This table reports calculated work function and density of states near the Fermi level for 19 films that contain tungsten. The calculations used r2SCAN in VASP 6.6.1. The calculations used structures previously relaxed with PBEsol.

| crystal | crystal structure | film | work function (eV) | DOS within 0.2 eV of the Fermi level (states/eV per atom) |
|---|---|---|---|---|
| ReW3(0001) | R-3m | 3.6 Å | 4.5 | 1.17 |
| AlW2(001) | Fmmm | 6.5 Å | 5.8 | 1.11 |
| W3Mo4(110) | C2/m | 4.3 Å | 4.4 | 0.98 |
| TiRh2W(110) | P4/mmm | 9.8 Å | 4.3 | 0.98 |
| TiCuRuW(110) | P4mm | 4.4 Å | 4.1 | 0.86 |
| WSiGe(001) | Cmcm | 4.6 Å | 4.7 | 0.84 |
| TiRu2W(110) | P4/mmm | 12.5 Å | 4.6 | 0.76 |
| Rh2Ir3W5(100) | – | 11 Å, Rh at the surface | 4.9 | 0.71 |
| V2WC3(10-10) | P-62c | 12.8 Å | 4.2 | 0.67 |
| W2MoSi6(110) | I4/mmm | 6.8 Å | 4.3 | 0.60 |
| CoWP(001) | Pnma | 10.0 Å | 4.3 | 0.58 |
| TaW2(001) | Fmmm | 13.5 Å | 4.9 | 0.58 |
| Ta2WMo2(100) | C2/m | 19.4 Å | 4.0 | 0.56 |
| WP2(100) | Cmc2_1 | 9.5 Å | 4.9 | 0.56 |
| WP(100) | Pnma | 5.7 Å | 5.1 | 0.48 |
| Ta2WSi6(001) | C222 | 19.6 Å | 4.0 | 0.46 |
| WGe2(101) | – | 12 Å, Ge at the surface | 4.9 | 0.38 |
| WO2(100) | – | 10 Å, O at the surface | 6.0 | 0.38 |
| TaWO4(110) | I4_1md | 4.9 Å | 4.6 | 0.33 |

ReW3(0001) has the highest density of states near the Fermi level in the table (1.17 states/eV per atom), and TaWO4(110) the lowest density of states near the Fermi level (0.33 states/eV per atom). The table reveals no consistent connection between work function and density of states near the Fermi level. Averaged over the 4 crystals that contain tantalum, the density of states near the Fermi level is 0.48 states/eV per atom. For the remaining crystals, the mean is 0.74 states/eV per atom.